**Table of formation energy and Fermi velocity for crystals that contain carbon**

For 8 crystals that contain carbon, the table gives the formation energy and Fermi velocity as calculated with PBEsol in SIESTA.

```
crystal  structure  formation energy (eV/atom)  mean Fermi velocity (×10⁵ m/s)
Zr2CN       P4/mmm                      -1.630                             8.1
HfTaC2       P-3m1                      -0.450                             6.0
ZrHfCN        P3m1                      -1.460                             5.1
Ta2C          R-3m                      -0.551                             3.9
ZrHfCO         R3m                      -1.957                             7.0
TiCrC          R3m                      -0.409                             2.4
Hf2CN       P4/mmm                      -1.677                             9.3
CrMoC2       P-3m1                      -0.059                             3.1
```

A higher Fermi velocity tends to go with a lower formation energy. Zr2CN goes against this: its Fermi velocity is higher than that of ZrHfCO (8.1 ×10⁵ m/s against 7.0 ×10⁵ m/s), yet its formation energy is higher (-1.630 eV/atom against -1.957 eV/atom). Of all entries, CrMoC2 has the highest formation energy (-0.059 eV/atom) and ZrHfCO the lowest formation energy (-1.957 eV/atom).